**Defect formation energy, outward shift of the neighbours and maximum shift of a host atom of point defects in crystals that contain phosphorus**

Listed here are 10 point defects in crystals that contain phosphorus with their defect formation energy, outward shift of the neighbours and maximum shift of a host atom, as calculated with PBE in the unnamed code.

```
crystal   crystal structure                                                      defect  defect formation energy (eV)  mean outward shift of neighbours (Å)  max. shift of a host atom (Å)
NiMoP2             P6_3/mmc                                 P vacancy, cell of 31 atoms                           2.1                                  0.04                            0.1
Ca4BiPO                I4mm                                 P vacancy, cell of 34 atoms                           4.0                                  0.05                            0.2
AlIn3P3N               Amm2          In vacancy (next to 2 N and 2 P), cell of 31 atoms                           4.0                                  0.22                            0.6
Ga6AsP5                  Cm                  Ga vacancy (site 3 of 6), cell of 35 atoms                           2.8                                  0.02                            0.6
NbPS                   Immm                                 P vacancy, cell of 29 atoms                           1.4                                 −0.01                            0.3
GaInAsP                  Cm  P-on-As antisite (next to 1 Ga and 3 In), cell of 36 atoms                          −0.1                                 −0.06                            0.1
Ga3AsP2                  Cm           Ga-on-As antisite (site 1 of 2), cell of 36 atoms                           2.2                                  0.00                            0.1
Ga4AsP3                Amm2                   P vacancy (site 2 of 2), cell of 31 atoms                           3.3                                 −0.13                            0.4
Co3Ni3P4               Pmm2            P-on-Co antisite (site 2 of 2), cell of 30 atoms                           2.7                                 −0.01                            0.3
NbCrW2P2               P4mm                          W-on-Nb antisite, cell of 24 atoms                           0.7                                 −0.01                            0.0
```

I see a general tendency for the defect formation energy to be higher in crystals whose maximum shift of a host atom is larger. The Ga vacancy in Ga6AsP5 has a larger maximum shift of a host atom than the P vacancy in Ca4BiPO (0.6 Å against 0.2 Å), yet its defect formation energy is lower: 2.8 eV against 4.0 eV. Each defect is neutral, and its energy is given for exchange of atoms with the pure elements.